### Computed values of density and mean nearest-neighbour distance, crystals that contain antimony

This table holds the calculated density and mean nearest-neighbour distance of 9 crystals that contain antimony. The calculations were done in VASP 6.6.1 at the r2SCAN level. Unlike the other columns, the mean atomic mass is simply worked out from the formula.

```
crystal	structure	density (g/cm³)	mean atomic mass (u)	mean nearest-neighbour distance (Å)
B4SbP3	Amm2	4.063	32.24	1.991
Ta6NbSbN8O8	P1	7.872	64.18	1.941
AlSb2AsP2	P3m1	3.735	67.90	2.505
GaB2Sb3	P3m1	5.908	76.10	2.360
Al2In4Sb3N3	P3m1	6.037	76.71	2.305
Ga3In2Sb3P2	Imm2	5.266	86.60	2.498
Al3Ga4InSb8	R3m	5.029	90.55	2.672
Al2GaInSb4	I-42m	4.913	90.69	2.684
LiAuSb	half-Heusler	8.368	108.56	2.758
```

Of all crystals here, Ta6NbSbN8O8 comes out with the smallest mean nearest-neighbour distance, 1.941 Å. At the other end is LiAuSb, with 2.758 Å. In most cases, the crystal with the larger mean nearest-neighbour distance also has the higher mean atomic mass. This does not hold for AlSb2AsP2 and Al2In4Sb3N3. The mean nearest-neighbour distance of AlSb2AsP2 is larger (2.505 Å against 2.305 Å), but its mean atomic mass of 67.90 u is lower than the 76.71 u of Al2In4Sb3N3.